We look at 7 crystals of space group Fm-3m that contain platinum in this table. The columns hold the shear modulus, elastic constant C12 and density. Every value was calculated with LAMMPS 22 Jul 2025 using EAM.

| crystal | shear modulus (GPa) | C12 (GPa) | density (g/cm³) |
|---|---|---|---|
| Al7Pt | 43.3 | 79.8 | 5.07 |
| Au7Pt | 28.4 | 156.9 | 19.53 |
| FeCo6Pt | 51.7 | 163.5 | 11.01 |
| CoNi6Pt | 76.1 | 170.6 | 11.31 |
| FeNi6Pt | 73.2 | 171.1 | 11.31 |
| AuPt7 | 52.4 | 242.0 | 21.22 |
| CuPt7 | 73.8 | 246.6 | 20.49 |

Now compare density and elastic constant C12. Crystals with a higher density mostly have a higher elastic constant C12 as well. This is a tendency, not a strict rule. Not every pair follows the trend. For Au7Pt the density is 19.53 g/cm³ and the elastic constant C12 is 156.9 GPa. For CoNi6Pt they are 11.31 g/cm³ and 170.6 GPa. So Au7Pt has the higher density, but its elastic constant C12 is lower.